### Calculated change in volume per atom and distance to the site's neighbours of point defects in crystals that contain gallium

The table covers 10 point defects in crystals that contain gallium. Its columns give the change in volume per atom and distance to the site's neighbours, as calculated with PBEsol in VASP 6.6.1.

| crystal | crystal structure | defect | change in volume (%) | mean distance to neighbours (Å) |
|---|---|---|---|---|
| ZrGa2 | Cmmm | 8.33% Hf | -0.2 | 2.915 |
| GaIn3P4 | P-43m | 25% Te | 11.5 | 2.855 |
| AlGa2Sb2As | P3m1 | Te-doped, cell of 24 atoms | 0.9 | 2.737 |
| AlGaIn2Sb4 | Pmm2 | Sn-doped, cell of 32 atoms | -0.1 | 2.703 |
| Ga2In4As5P | P3m1 | Si-doped, cell of 36 atoms | -0.3 | 2.541 |
| GaInSbAs | Pmm2 | 12.5% Zn, −2.4% biaxial strain in the (100) plane | -0.4 | 2.524 |
| GaSb | zinc blende | Ge-doped, cell of 32 atoms | -1.6 | 2.451 |
| Ga6SbAs3P2 | P3m1 | Zn-doped, cell of 36 atoms | -0.6 | 2.422 |
| Al2Ga3P4N | R3m | 6.25% S | 0.2 | 2.405 |
| GaIn3N4 | P-42m | 16.7% Pb, +0.75% biaxial strain in the (001) plane | 2.1 | 2.235 |

GaIn3P4 with 25% Te has the largest change in volume per atom in the table (11.5 %). The smallest belongs to Ge-doped GaSb (-1.6 %). These crystals show no clear trend in the change in volume per atom with the distance to the site's neighbours.